**Crystals of two elements compared by volume per atom, longitudinal speed of sound, minimum optical phonon frequency and bulk modulus**

We start from 15 crystals of two elements. For each of them the table gives the volume per atom, longitudinal speed of sound, minimum optical phonon frequency and bulk modulus, calculated at the PET-OMat-S level with UPET.

```
crystal	volume per atom (Å³)	longitudinal speed of sound (km/s)	min. optical phonon at Γ (cm⁻¹)	bulk modulus (GPa)
WN (NiAs type)	10.202	5.9	106	382.48
Co2Ni3 (Immm)	10.778	5.9	123	185.60
Co9Rh (Amm2)	11.217	5.3	131	148.96
Co6Ir (R-3)	11.484	5.0	132	160.86
MnCo2 (cubic Laves)	12.293	5.4	144	156.69
HfCo3 (R-3m)	12.769	4.4	70	156.46
FeRu (R-3m)	12.885	5.0	109	128.07
Rh2Ru5 (C2/m)	13.869	6.5	127	281.04
FeIr3 (Cu3Au type)	13.913	4.4	102	149.34
Pt3Sn (Cu3Au type)	16.722	3.9	80	194.55
Cu2Pb (I4/mmm)	17.844	3.0	53	73.86
PdS (P4_2/mmc)	19.322	4.5	114	95.14
Nb4Sn3 (I4/mmm)	19.917	5.0	67	132.25
InP (wurtzite)	26.447	4.7	53	57.52
Mg3Bi2 (P-3m1)	28.659	3.1	51	38.60
```

No crystal in the table exceeds WN in bulk modulus (382.48 GPa), and none falls below Mg3Bi2 (38.60 GPa). Crystals with a higher bulk modulus mostly have a smaller volume per atom, although this is a tendency rather than a strict rule. Pt3Sn and Co9Rh go against this. The bulk modulus is higher for Pt3Sn (194.55 GPa) than for Co9Rh (148.96 GPa), whereas the volume per atom of Pt3Sn, 16.722 Å³, is larger than that of Co9Rh, 11.217 Å³.